The table below gives mean nearest-neighbour distance, ionisation energy and electron affinity for 8 films that contain strontium, calculated with PBE using VASP 6.6.1.

```json
[
  {"crystal": "SrCdGeTe4(100)", "crystal structure": "–", "film": "13 Å, Te at the surface", "mean nearest-neighbour distance (Å)": 2.7828, "ionisation energy (eV)": 5.41, "electron affinity (eV)": 4.784},
  {"crystal": "SrZrO3(001)", "crystal structure": "Pnma", "film": "5.8 Å", "mean nearest-neighbour distance (Å)": 2.0988, "ionisation energy (eV)": 5.32, "electron affinity (eV)": 1.990},
  {"crystal": "Sr2ZrHfO6(100)", "crystal structure": "I4/m", "film": "5.8 Å", "mean nearest-neighbour distance (Å)": 2.0984, "ionisation energy (eV)": 5.28, "electron affinity (eV)": 1.724},
  {"crystal": "SrCd2As2(0001)", "crystal structure": "P-3m1", "film": "22.0 Å", "mean nearest-neighbour distance (Å)": 2.8240, "ionisation energy (eV)": 4.17, "electron affinity (eV)": 4.061},
  {"crystal": "SrTiNi2Sb2(11-20)", "crystal structure": "R3m", "film": "6.5 Å", "mean nearest-neighbour distance (Å)": 2.5284, "ionisation energy (eV)": 3.81, "electron affinity (eV)": 3.712},
  {"crystal": "SrSnSe2(11-20)", "crystal structure": "R-3m", "film": "6.6 Å", "mean nearest-neighbour distance (Å)": 3.0063, "ionisation energy (eV)": 3.58, "electron affinity (eV)": 3.498},
  {"crystal": "SrLaI4(001)", "crystal structure": "C2/c", "film": "6.2 Å", "mean nearest-neighbour distance (Å)": 3.2436, "ionisation energy (eV)": 2.96, "electron affinity (eV)": 2.586},
  {"crystal": "Sr2Si(010)", "crystal structure": "Pnma", "film": "10.3 Å", "mean nearest-neighbour distance (Å)": 3.1150, "ionisation energy (eV)": 2.59, "electron affinity (eV)": 2.467}
]
```

The mean nearest-neighbour distance ranges from 2.0984 Å for Sr2ZrHfO6(100) to 3.2436 Å for SrLaI4(001). The ionisation energy and the mean nearest-neighbour distance mostly move in opposite directions: a higher ionisation energy usually comes with a smaller mean nearest-neighbour distance. SrCdGeTe4(100) and Sr2ZrHfO6(100) are an example where the tendency fails: the ionisation energy of SrCdGeTe4(100) is higher (5.41 eV against 5.28 eV), and still its mean nearest-neighbour distance, 2.7828 Å, is larger than the 2.0984 Å found for Sr2ZrHfO6(100). A nearly equal ionisation energy does not mean a similar mean nearest-neighbour distance. SrCdGeTe4(100) has 5.41 eV and 2.7828 Å, SrZrO3(001) has 5.32 eV and 2.0988 Å.